I've put the density of states near the Fermi level, maximum atomic spin moment and degree of spin polarisation near the Fermi level of 7 crystals of two elements into the table below. The figures come from TPSS calculations run in VASP. These calculations start from structures relaxed earlier with PBEsol. The mean atomic mass isn't a calculated result, of course: it follows directly from the formula.

<table>
<tr><th>crystal</th><th>structure</th><th>DOS within 0.2 eV of the Fermi level (states/eV per atom)</th><th>max. spin moment of an atom (μB)</th><th>mean atomic mass (u)</th><th>degree of spin polarisation (%)</th></tr>
<tr><td>CoRu3</td><td>Immm</td><td>1.4</td><td>0.99</td><td>91</td><td>22.0</td></tr>
<tr><td>CoIr</td><td>R-3m</td><td>1.3</td><td>1.37</td><td>126</td><td>9.4</td></tr>
<tr><td>GdNi5</td><td>P6/mmm</td><td>1.0</td><td>6.68</td><td>75</td><td>24.7</td></tr>
<tr><td>FeNi</td><td>WC type</td><td>0.8</td><td>2.46</td><td>57</td><td>55.1</td></tr>
<tr><td>MnPt3</td><td>Cu3Au type</td><td>0.7</td><td>3.71</td><td>160</td><td>23.8</td></tr>
<tr><td>Fe3Pd2</td><td>I4/mmm</td><td>0.7</td><td>2.83</td><td>76</td><td>42.5</td></tr>
<tr><td>VSe</td><td>NiAs type</td><td>0.6</td><td>1.90</td><td>65</td><td>31.0</td></tr>
</table>

The degree of spin polarisation near the Fermi level ranges from 9.4 % for CoIr up to 55.1 % for FeNi. The table suggests that the degree of spin polarisation near the Fermi level tends to be lower in crystals whose mean atomic mass is higher, at least as a rule. MnPt3 goes against this: its mean atomic mass is higher than that of CoRu3 (160 u against 91 u), yet its degree of spin polarisation near the Fermi level is higher (23.8 % against 22.0 %).